The values of electron affinity and ionisation energy shown here for 7 films that contain chlorine were obtained from calculations with HSE06, run in Quantum ESPRESSO. Structural relaxation was carried out in advance with r2SCAN, and the values were calculated for those structures.

```
crystal	crystal structure	film	electron affinity (eV)	ionisation energy (eV)
BaClF(100)	P4/nmm	4.4 Å	1.368	8.105
LiCl(110)	rock salt	5.4 Å	1.500	7.228
CaCl2(001)	Pnnm	8.2 Å	1.689	8.064
CsAgCl2(001)	Cmcm	11.1 Å	2.316	6.445
Ca3Cl2F4(111)	–	9 Å, Cl at the surface	2.646	9.557
YH2Cl(11-20)	P6/mmm	3.8 Å	2.813	6.853
CdCl2(001)	Pnnm	5.8 Å	4.488	8.177
```

In this table, ionisation energy and electron affinity show no clear relation to each other.